The mean nearest-neighbour distance, transverse speed of sound and formation energy of 9 crystals of space group Fm-3m are shown below. They were computed with GPAW 26.7.0 at the PBE level.

| crystal | mean nearest-neighbour distance (Å) | transverse speed of sound (km/s) | formation energy (eV/atom) |
|---|---|---|---|
| CaTa2O6 | 2.0750 | 4.0 | −2.8944 |
| Ta3Nb | 2.8715 | 2.0 | 0.0043 |
| Cs2SnCl6 | 2.7679 | 1.2 | −1.5824 |
| CaV2O6 | 1.9593 | 5.3 | −2.3308 |
| BaSrZr2O6 | 2.2715 | 4.0 | −3.2721 |
| Li6CdCl8 | 2.6131 | 2.5 | −1.6989 |
| Mg7Ta | 3.0985 | 2.9 | 0.1721 |
| CaNb2O6 | 2.0667 | 4.8 | −2.7727 |
| Cs2TaNbO6 | 2.2425 | 3.9 | −2.2973 |

CaV2O6 has the highest transverse speed of sound in the table (5.3 km/s). The lowest belongs to Cs2SnCl6 (1.2 km/s). The table shows a tendency. The higher the transverse speed of sound, the smaller the mean nearest-neighbour distance, in most cases. The tendency does not hold for Mg7Ta and Cs2SnCl6. The transverse speed of sound of Mg7Ta is higher: 2.9 km/s against 1.2 km/s. But its mean nearest-neighbour distance is larger: 3.0985 Å against 2.7679 Å.